VASP calculations at the PBEsol+U level gave the band gaps of the 17 crystals that contain oxygen listed here. All calculations use structures relaxed earlier with PBEsol. Mean atomic mass comes from the formula, not from the calculations.

```
crystal             band gap (eV)  mean atomic mass (u)
GaFeO3 (R32)                 2.43                 34.71
NbRuO4 (Cmmm)                0.00                 43.00
Y2AsPO8 (I-42d)              4.44                 34.31
MoO3 (P6/mmm)                0.29                 35.99
MgZnO2 (Pmn2_1)              2.13                 30.42
CdCu2SnO4 (P-31m)            0.00                 52.78
La2CrNiO6 (R-3)              0.00                 48.45
ZrTiO4 (P2/c)                3.19                 33.85
MgZnO2 (R-3m)                2.93                 30.42
TiVO4 (Cmmm)                 1.07                 27.13
BaTi2O5 (C2)                 2.38                 39.13
TaVO5 (I4mm)                 0.29                 44.56
InFeO3 (R32)                 2.28                 43.73
Ba2ZrHfO6 (P4/mmm)           3.23                 64.04
CdFeC2O6 (R-3)               0.00                 28.83
La2Ti2O7 (Fd-3m)             3.49                 44.14
Ba2NbAlO6 (P4/mmm)           0.28                 49.05
```

ZrTiO4 (3.19 eV) and Ba2ZrHfO6 (3.23 eV) nearly match in band gap. In mean atomic mass they differ clearly, 33.85 u against 64.04 u. Band gap and mean atomic mass show no clear relation in this table.